## Results for crystals of space group Cmm2: volume per atom and formation energy

For 16 crystals of space group Cmm2, the volume per atom and formation energy were calculated with PBEsol, using the unnamed code, and the results are collected in the table. The mean atomic mass is given for reference and is obtained from the formula alone.

| crystal | volume per atom (Å³) | formation energy (eV/atom) | mean atomic mass (u) |
|---|---|---|---|
| Nb2MoO8 | 13.889 | -2.425 | 37.25 |
| Zr2HfTiO8 | 12.037 | -3.360 | 44.73 |
| Ta2MoO8 | 13.771 | -2.539 | 53.26 |
| SiGePb2O8 | 11.150 | -1.455 | 53.59 |
| HfNb2WO8 | 11.751 | -2.598 | 56.34 |
| NiCu3Se2S2 | 18.383 | -0.166 | 58.92 |
| Cu3AsSe2S2 | 19.376 | -0.177 | 60.95 |
| W2S3O3 | 24.099 | -1.069 | 63.98 |
| BaAl2Ga2 | 22.241 | -0.374 | 66.15 |
| W2Se3O3 | 26.325 | -0.953 | 81.57 |
| KEuCu5Pd5 | 16.521 | -0.162 | 86.74 |
| Al2In2Sb3As | 30.034 | -0.124 | 90.48 |
| W2Te3O3 | 29.431 | -0.782 | 99.81 |
| NaYAg5Ir5 | 18.301 | 0.191 | 134.36 |
| TaAgW2 | 16.349 | 0.203 | 164.12 |
| NaYAu5Ir5 | 18.346 | 0.047 | 171.49 |

- The mean atomic mass and the formation energy move mostly in the same direction: a higher mean atomic mass usually goes with a higher formation energy.
- Compare W2Se3O3 with NiCu3Se2S2: although W2Se3O3 has the higher mean atomic mass, 81.57 u as opposed to 58.92 u, its formation energy (-0.953 eV/atom) is lower than that of NiCu3Se2S2 (-0.166 eV/atom).
- Another case of this kind involves HfNb2WO8 and Nb2MoO8. Although HfNb2WO8 has the higher mean atomic mass of the two, 56.34 u compared with 37.25 u, its formation energy of -2.598 eV/atom is lower than the value of -2.425 eV/atom found for Nb2MoO8.
- In the formation energy column, the top value is found for TaAgW2 and the bottom value for Zr2HfTiO8, 0.203 eV/atom and -3.360 eV/atom respectively.